We calculated the mean nearest-neighbour distance, density, formation energy and density of states near the Fermi level of 9 crystals that contain titanium with r2SCAN. The calculations used GPAW 26.7.0. The table gives the results.

```
crystal,structure,mean nearest-neighbour distance (Å),density (g/cm³),formation energy (eV/atom),DOS within 0.2 eV of the Fermi level (states/eV per atom)
Hf2TiCN2,P-3m1,2.23,10.924,-1.6448,0.3
HfTiN,Cmmm,2.14,9.595,-1.3881,0.4
Ti3Pt,Pm-3n,2.59,8.853,-0.6784,1.2
TiNiGePb,Pmn2_1,2.56,8.749,-0.2439,0.4
TiRuGe,P-62m,2.53,8.209,-0.6852,0.6
Ti3Co3Si2Ge,P-6,2.41,6.384,-0.6871,0.7
TiNbC2,P4/mmm,2.20,6.380,-0.8983,0.3
TiAl2CoNi2,Amm2,2.42,6.226,-0.4298,0.6
ZrHfTi2Si4,Pmm2,2.61,6.022,-0.5346,0.4
```

The formation energy largely follows the mean nearest-neighbour distance. Crystals with a larger mean nearest-neighbour distance mostly show a higher formation energy. Compare Ti3Pt with TiAl2CoNi2. The mean nearest-neighbour distance of Ti3Pt is larger, at 2.59 Å against 2.42 Å. But its formation energy is lower, at -0.6784 eV/atom against -0.4298 eV/atom. Another exception involves ZrHfTi2Si4 and TiNiGePb. ZrHfTi2Si4 has the larger mean nearest-neighbour distance, with 2.61 Å compared with 2.56 Å for TiNiGePb. Even so, its formation energy of -0.5346 eV/atom is lower than the -0.2439 eV/atom of TiNiGePb. The highest formation energy in the table belongs to TiNiGePb (-0.2439 eV/atom). The lowest formation energy belongs to Hf2TiCN2 (-1.6448 eV/atom). On average, the formation energy is -1.1892 eV/atom for the 3 crystals that contain hafnium. For the rest, it is -0.6038 eV/atom.